For 16 films with (10-10) faces, the mean nearest-neighbour distance and surface energy were calculated with LDA in Quantum ESPRESSO 7.5 and are given in the table.

| crystal | crystal structure | film | mean nearest-neighbour distance (Å) | surface energy (J/m²) |
|---|---|---|---|---|
| ZnS(10-10) | P6_3mc | 10.8 Å | 2.2177 | 1.0 |
| Hf2CN(10-10) | R-3m | 5.5 Å | 2.0578 | 4.0 |
| Ta2Nb2BC(10-10) | P-3m1 | 10.8 Å | 2.1675 | 3.5 |
| CuSn(10-10) | NiAs type | 7.1 Å | 2.5068 | 1.1 |
| GaInO3(10-10) | P6_3/mmc | 11.4 Å | 1.9515 | 1.2 |
| Pd2Ge(10-10) | P-62m | 11.5 Å | 2.4599 | 1.7 |
| TaMoN2(10-10) | P-3m1 | 4.9 Å | 2.0936 | 2.4 |
| ZrN(10-10) | NiAs type | 5.5 Å | 2.1756 | 2.5 |
| Ru(10-10) | hcp | 4.6 Å | 2.5504 | 3.4 |
| InN(10-10) | wurtzite | 9.1 Å | 2.0707 | 1.5 |
| RbC8(10-10) | P6/mmm | 12.8 Å | 1.5929 | 3.0 |
| Fe2Ni(10-10) | CdI2 type | 13.5 Å | 2.3247 | 2.8 |
| TiMoN2(10-10) | P-3m1 | 4.9 Å | 2.0187 | 2.3 |
| Mg2CdO3(10-10) | P-3m1 | 10.6 Å | 2.0118 | 2.6 |
| Ti(10-10) | P6/mmm | 12.9 Å | 2.6263 | 2.4 |
| Hf3CN2(10-10) | P-3m1 | 8.3 Å | 2.1086 | 3.3 |

In this set, the mean nearest-neighbour distance does not follow the surface energy in any clear way. Of all entries, Ti(10-10) has the largest mean nearest-neighbour distance (2.6263 Å) and RbC8(10-10) the smallest mean nearest-neighbour distance (1.5929 Å).